**Data set on crystals of space group P2/m: mean nearest-neighbour distance and density**

For 8 crystals of space group P2/m, the mean nearest-neighbour distance and density were computed with PBE+D3(BJ) using VASP, and the results are collected in the following table.

| crystal | mean nearest-neighbour distance (Å) | density (g/cm³) |
|---|---|---|
| Zr2HfTaSe8 | 2.648 | 6.98 |
| HfTiTe2Se2 | 2.655 | 7.19 |
| CuAu3Sn4 | 2.735 | 10.81 |
| MgPb3I8 | 3.102 | 5.77 |
| TiVTe4 | 2.708 | 6.91 |
| GeSnSe2S2 | 2.522 | 5.05 |
| NbGaSe4 | 2.558 | 5.99 |
| Sn2Te2SeS | 2.778 | 6.06 |

For the crystals listed here, the mean nearest-neighbour distance and the density appear to be unrelated. Of the crystals listed, CuAu3Sn4 has the highest density, 10.81 g/cm³, and GeSnSe2S2 has the lowest density, 5.05 g/cm³.

No statement on the synthesis of these crystals is implied by the calculations, and a number of them are hypothetical.